Using PBEsol in CP2K, we obtained the effective hole mass, density, volume per atom and minimum direct gap of 9 crystals that contain tin. The table shows them.

\begin{tabular}{lrrrrr}
\hline
crystal & structure & hole mass (mₑ) & density (g/cm³) & volume per atom (Å³) & minimum direct gap (eV) \\
\hline
Sn2SO5 & C2/m & 1.33 & 4.77 & 15.2 & 2.60 \\
HfSnPb2O6 & I4mm & 0.57 & 9.52 & 14.1 & 2.56 \\
TiSnPb2O6 & R3m & 0.61 & 8.47 & 13.3 & 2.33 \\
HfGe2SnO8 & Cmm2 & 1.69 & 7.10 & 11.1 & 1.40 \\
HfPdSn & half-Heusler & 0.51 & 10.55 & 21.2 & 1.32 \\
TiPdSn & half-Heusler & 0.94 & 7.67 & 19.7 & 1.25 \\
TiNiSn & half-Heusler & 0.95 & 7.19 & 17.3 & 1.17 \\
ZrPdSn & half-Heusler & 0.59 & 8.13 & 21.5 & 1.01 \\
Pt2Sn2SeS7 & Cm & 0.67 & 5.66 & 22.7 & 0.83 \\
\hline
\end{tabular}

The effective hole mass largely runs against the density. Crystals with a higher density mostly show a smaller effective hole mass. Compare TiNiSn with Pt2Sn2SeS7. The density of TiNiSn is higher, at 7.19 g/cm³ against 5.66 g/cm³. But its effective hole mass is larger, at 0.95 mₑ against 0.67 mₑ.

These calculations do not show whether all of these crystals can be made. Some exist only on paper.